# Data: elastic constant C44, minimum optical phonon frequency, Young's modulus and elastic constant C33 of crystals of three elements

For each of 6 crystals of three elements, the table gives elastic constant C44, minimum optical phonon frequency, Young's modulus and elastic constant C33. These are MACE-MPA-0 results obtained with MACE.

| crystal | structure | C44 (GPa) | min. optical phonon at Γ (cm⁻¹) | Young's modulus (GPa) | C33 (GPa) |
|---|---|---|---|---|---|
| Co2PtRh | R-3m | 100 | 71.16 | 289.1 | 381 |
| Ti3Co7Mo3 | R3m | 55 | 71.50 | 176.7 | 264 |
| YScAs2 | P4/mmm | 40 | 83.12 | 126.3 | 180 |
| Mg3CdO4 | P-4m2 | 55 | 85.33 | 100.4 | 126 |
| Mn3MoGe4 | R3 | 72 | 102.24 | 165.9 | 184 |
| NbMoN | P3m1 | 15 | 111.00 | 91.7 | 401 |

The table shows a tendency toward a lower minimum optical phonon frequency in crystals with a higher Young's modulus. Against the tendency: Young's modulus 165.9 GPa for Mn3MoGe4 and 126.3 GPa for YScAs2, minimum optical phonon frequency 102.24 cm⁻¹ and 83.12 cm⁻¹. The minimum optical phonon frequency of Mn3MoGe4 is thus higher despite its higher Young's modulus. Young's modulus ranges from 91.7 GPa for NbMoN to 289.1 GPa for Co2PtRh.